# Calculated surface energy and mean nearest-neighbour distance of films that contain silicon

The table below lists the surface energy and mean nearest-neighbour distance of 9 films that contain silicon, as I calculated them with PET-MAD-S 1.6 in UPET.

| crystal | crystal structure | film | surface energy (J/m²) | mean nearest-neighbour distance (Å) |
|---|---|---|---|---|
| Pd2SiGe(010) | Pmc2_1 | 6.2 Å | 1.57 | 2.44 |
| Ni4SiGe(100) | Pmn2_1 | 7.5 Å | 1.88 | 2.34 |
| TiSi2(001) | Fddd | 17.0 Å | 1.94 | 2.50 |
| TiMoSi2(100) | Pmn2_1 | 3.9 Å | 1.98 | 2.50 |
| TiTaSi4(110) | C2/m | 6.8 Å | 2.17 | 2.47 |
| Ge2SiN4(010) | P2_1/m | 7.6 Å | 2.50 | 1.73 |
| TiSi(100) | Pnma | 9.8 Å | 2.66 | 2.45 |
| HfSi(100) | Pnma | 13.6 Å | 2.75 | 2.54 |
| TaIrSi(010) | Pnma | 7.6 Å | 2.93 | 2.45 |

- I see no clear relation between the mean nearest-neighbour distance and the surface energy in this table.
- For the crystals that contain germanium, 3 in all, the surface energy averages 1.98 J/m², while the others average 2.41 J/m².
- A similar mean nearest-neighbour distance does not mean a similar surface energy here: TiTaSi4(110) (2.47 Å) and TaIrSi(010) (2.45 Å) have a surface energy of 2.17 J/m² and 2.93 J/m².